For 6 point defects in crystals that contain chromium, substitution energy, distance to the site's neighbours and change in volume per atom were calculated with PET-OMAD-S using UPET. The results are given below.

| crystal | crystal structure | defect | substitution energy (eV) | mean distance to neighbours (Å) | change in volume (%) |
|---|---|---|---|---|---|
| Cr3Ir | Pm-3n | Pt-doped, cell of 32 atoms | 0.122 | 2.5854 | 0.21 |
| Cr2AlC | P6_3/mmc | Si-doped, cell of 32 atoms | -0.120 | 2.7028 | -0.71 |
| CrAl10W | P312 | Zn-doped, cell of 36 atoms | 0.490 | 2.7680 | -0.03 |
| NbCr2 | cubic Laves | Mo-doped, cell of 24 atoms | 0.286 | 2.8571 | -0.87 |
| TaNbCr4 | F-43m | Ti-doped, cell of 24 atoms | -0.040 | 2.8632 | -0.44 |
| ZrCr2 | cubic Laves | W-doped, cell of 24 atoms | 0.357 | 2.8992 | -1.68 |

In general, where the change in volume per atom is larger, the distance to the site's neighbours is smaller. Compare Zn-doped CrAl10W (change in volume per atom -0.03 %, distance to the site's neighbours 2.7680 Å) with Si-doped Cr2AlC (change in volume per atom -0.71 %, distance to the site's neighbours 2.7028 Å). Here the crystal with the larger change in volume per atom has the larger distance to the site's neighbours. All defects are treated as neutral, with energies given for exchange of atoms with the pure elements.